## Crystals of three elements and their mean nearest-neighbour distance, density and formation energy

This section treats 15 crystals of three elements. The table gives their mean nearest-neighbour distance, density and formation energy, each computed with MACE-MPA-0 in MACE 0.3.16.

| crystal | structure | mean nearest-neighbour distance (Å) | density (g/cm³) | formation energy (eV/atom) |
|---|---|---|---|---|
| Al2CS | P3m1 | 2.031 | 2.60 | -0.55 |
| B2PN | P3m1 | 1.701 | 3.05 | -0.29 |
| MgTiO3 | Cm | 1.944 | 3.90 | -2.97 |
| Al3GaO6 | R32 | 1.881 | 4.53 | -2.87 |
| CdCoSe2 | Cm | 2.448 | 5.61 | -0.21 |
| Sc3Mn3Sn2 | P-6m2 | 2.844 | 5.75 | -0.11 |
| TaNbO5 | P1 | 1.896 | 5.81 | -2.89 |
| CaZn10Cd | P6/mmm | 2.699 | 6.41 | -0.07 |
| HfNbSe4 | P-4m2 | 2.677 | 7.12 | -0.69 |
| CoMoSi | P-62m | 2.376 | 8.18 | -0.46 |
| TaAgO3 | cubic perovskite | 2.170 | 8.69 | -2.14 |
| Au3PdSn4 | P-3m1 | 2.813 | 10.59 | -0.27 |
| Hf2SnC | P6_3/mmc | 2.478 | 11.61 | -0.83 |
| Ga2Cd3Pt3 | Pmm2 | 2.619 | 11.95 | -0.26 |
| NiPtRu6 | P-6m2 | 2.656 | 13.05 | 0.07 |

Sc3Mn3Sn2 shows the largest mean nearest-neighbour distance in the table (2.844 Å), while B2PN shows the smallest (1.701 Å). Crystals with a larger mean nearest-neighbour distance mostly have a higher formation energy as well. TaAgO3 and B2PN depart from the trend. With a mean nearest-neighbour distance of 2.170 Å, TaAgO3 exceeds B2PN (1.701 Å), yet the formation energy of TaAgO3, -2.14 eV/atom, is lower than that of B2PN, -0.29 eV/atom.